# Germanium-doped crystals and their distance to the site's neighbours, change in volume per atom and maximum gap near the Fermi level

This table covers 15 germanium-doped crystals. Their distance to the site's neighbours, change in volume per atom and maximum gap near the Fermi level were calculated with PBE using CP2K.

| crystal | crystal structure | defect | mean distance to neighbours (Å) | change in volume (%) | max. gap near the Fermi level (eV) |
|---|---|---|---|---|---|
| Al2Ga2SiO8 | C2/m | Ge-doped, cell of 26 atoms | 1.922 | 1.6 | 2.2 |
| AlInCdO4 | R3m | Ge-doped, cell of 28 atoms | 1.920 | 2.0 | 0.7 |
| AlAgO2 | R-3m | Ge-doped, cell of 28 atoms | 1.946 | 2.5 | 1.0 |
| AlIn2AsP2 | I-4m2 | Ge-doped, cell of 30 atoms | 2.621 | 0.2 | 0.5 |
| ScAlGa2N4 | P-42m | Ge-doped, cell of 32 atoms | 1.937 | 1.5 | 2.2 |
| ScZnInO4 | R3m | Ge-doped, cell of 28 atoms | 2.066 | -1.1 | 1.3 |
| Al3SbAs2 | I-4m2 | Ge-doped, cell of 30 atoms | 2.489 | -1.4 | 1.1 |
| Al2PN | P3m1 | Ge-doped, cell of 36 atoms | 2.455 | 1.8 | 0.3 |
| Al3As2P | P3m1 | Ge-doped, cell of 24 atoms | 2.511 | 0.6 | 0.7 |
| SnSiO4 | P2_1 | Ge-doped, cell of 36 atoms | 1.757 | -2.2 | 3.1 |
| ZnHgSiS4 | I-4 | Ge-doped, cell of 56 atoms | 2.248 | 0.4 | 1.7 |
| Na3AsS4 | I-43m | Ge-doped, cell of 32 atoms | 2.245 | -0.6 | 1.4 |
| Al2SbP | R3m | Ge-doped, cell of 28 atoms | 2.458 | -1.9 | 0.3 |
| LuNbSi2O8 | I-4m2 | Ge-doped, cell of 48 atoms | 1.765 | 1.0 | 2.6 |
| Si5Sn | Fmm2 | Ge-doped, cell of 36 atoms | 2.450 | 0.4 | 0.3 |

Close in distance to the site's neighbours at 1.922 Å and 1.946 Å, Ge-doped Al2Ga2SiO8 and Ge-doped AlAgO2 stand well apart in maximum gap near the Fermi level, at 2.2 eV and 1.0 eV. Crystals with a larger distance to the site's neighbours tend to have a smaller maximum gap near the Fermi level. Compared with Ge-doped AlInCdO4, Ge-doped ZnHgSiS4 has a larger distance to the site's neighbours, 2.248 Å against 1.920 Å. Even so, its maximum gap near the Fermi level of 1.7 eV is larger than that of Ge-doped AlInCdO4, 0.7 eV. In the comparison of Ge-doped Al3As2P with Ge-doped Si5Sn, too, the tendency does not hold. With 2.511 Å, Ge-doped Al3As2P has the larger distance to the site's neighbours of the two (Ge-doped Si5Sn: 2.450 Å), yet its maximum gap near the Fermi level of 0.7 eV is larger than the 0.3 eV found for Ge-doped Si5Sn. A mean maximum gap near the Fermi level of 0.4 eV holds for the 4 crystals that contain phosphorus. For the remaining crystals it is 1.6 eV.